For 6 crystals that contain indium, the volume per atom, Fermi velocity, density of states near the Fermi level and density were calculated with PBEsol, using VASP. The results are given in the following table.

```
crystal   structure  volume per atom (Å³)  mean Fermi velocity (×10⁵ m/s)  DOS within 0.2 eV of the Fermi level (states/eV per atom)  density (g/cm³)
InCd3          Immm                 22.56                            12.5                                                      0.317            8.319
InPb           R-3m                 28.07                            11.9                                                      0.452            9.526
InCu           Imma                 17.17                            10.8                                                      0.277            8.624
InAlSb2        C222                 24.86                            10.3                                                      0.375            6.435
LaInN2       P4/mmm                 15.72                             3.0                                                      0.342            7.441
InFeCuMo       P4mm                 14.55                             3.0                                                      0.802            9.417
```

The volume per atom and the Fermi velocity tended to rise together: where the volume per atom was larger, the Fermi velocity was usually higher as well. This did not hold for InPb and InCd3. The volume per atom of InPb, 28.07 Å³, exceeded that of InCd3, 22.56 Å³, but the Fermi velocity of InPb was lower, at 11.9 ×10⁵ m/s against 12.5 ×10⁵ m/s. Of the crystals in the table, InPb had the largest volume per atom, at 28.07 Å³, and InFeCuMo the smallest, at 14.55 Å³.